The unnamed code was used with rVV10 to calculate maximum atomic spin moment, degree of spin polarisation near the Fermi level and volume per atom. The calculations cover 13 crystals that contain vanadium. The table below gives the results.

| crystal | structure | max. spin moment of an atom (μB) | degree of spin polarisation (%) | volume per atom (Å³) |
|---|---|---|---|---|
| V2Sn2Te5 | P-3m1 | 2.1 | 91.71 | 29.52 |
| VMoI6 | P-31m | 1.8 | 67.56 | 34.95 |
| VFeSe2S2 | P-6m2 | 1.7 | 27.61 | 18.56 |
| VMoBr6 | P-31m | 1.7 | 72.57 | 27.97 |
| VMoCl6 | P-31m | 1.4 | 78.67 | 23.59 |
| TiVTe4 | P2/m | 1.4 | 54.71 | 27.24 |
| VPtSe2S2 | C2/m | 1.1 | 67.31 | 20.41 |
| VPt2S6 | C2/m | 1.1 | 91.73 | 19.94 |
| VSnAs2Cl2 | P2/m | 0.8 | 40.53 | 22.80 |
| VSe2 | P-3m1 | 0.8 | 7.64 | 20.81 |
| VS2 | P6_3/mmc | 0.8 | 53.35 | 17.94 |
| VCrS4 | P-6m2 | 0.7 | 34.99 | 17.25 |
| VS2 | CdI2 type | 0.5 | 2.27 | 17.67 |

The maximum atomic spin moment and the volume per atom mostly rise together. Where the maximum atomic spin moment is larger, the volume per atom is usually larger too. Compare VFeSe2S2 with VSnAs2Cl2. The maximum atomic spin moment is 1.7 μB for VFeSe2S2 and 0.8 μB for VSnAs2Cl2, so it is larger for VFeSe2S2. The volume per atom is 18.56 Å³ for VFeSe2S2 and 22.80 Å³ for VSnAs2Cl2, which is smaller for VFeSe2S2.

The comparison of VPt2S6 with VSe2 gives another exception. VPt2S6 reaches the larger maximum atomic spin moment of the two, with 1.1 μB for VPt2S6 and 0.8 μB for VSe2. For volume per atom, the value of VPt2S6 is smaller, with 19.94 Å³ for VPt2S6 and 20.81 Å³ for VSe2. The largest volume per atom in the table is that of VMoI6, 34.95 Å³. The smallest is that of VCrS4, 17.25 Å³.